The 9 crystals that contain indium considered here were each calculated with r2SCAN-L, using VASP, and their mean nearest-neighbour distance, density of states near the Fermi level and formation energy are collected in the table.

| crystal | structure | mean nearest-neighbour distance (Å) | DOS within 0.2 eV of the Fermi level (states/eV per atom) | formation energy (eV/atom) |
|---|---|---|---|---|
| AlGaInP3 | I4mm | 2.435 | 0.28 | -0.1727 |
| InCu2 | C2/m | 2.585 | 0.26 | 0.0647 |
| Ti2InW | P4/mmm | 2.787 | 0.64 | -0.1800 |
| In4PN3 | P3m1 | 2.217 | 0.08 | -0.0411 |
| In2Cu3Ag | P3m1 | 2.668 | 0.34 | 0.1989 |
| In4C3 | R-3m | 2.243 | 0.04 | 0.8311 |
| AlGaInSb3 | I4mm | 2.749 | 0.48 | 0.0038 |
| In3Cu2 | P-3m1 | 2.750 | 0.37 | 0.0369 |
| AlGaInAs3 | I4mm | 2.538 | 0.33 | -0.1463 |

- The data suggest a general tendency: where the mean nearest-neighbour distance is larger, the density of states near the Fermi level is usually higher too.
- InCu2 and AlGaInP3 go against this tendency. InCu2 has the larger mean nearest-neighbour distance of the two (2.585 Å against 2.435 Å). Yet its density of states near the Fermi level is lower: 0.26 states/eV per atom against 0.28 states/eV per atom.
- Moving down the group for the element that varies gives AlGaInP3 0.28 states/eV per atom, AlGaInAs3 0.33 states/eV per atom, AlGaInSb3 0.48 states/eV per atom, with an increase in density of states near the Fermi level at every step.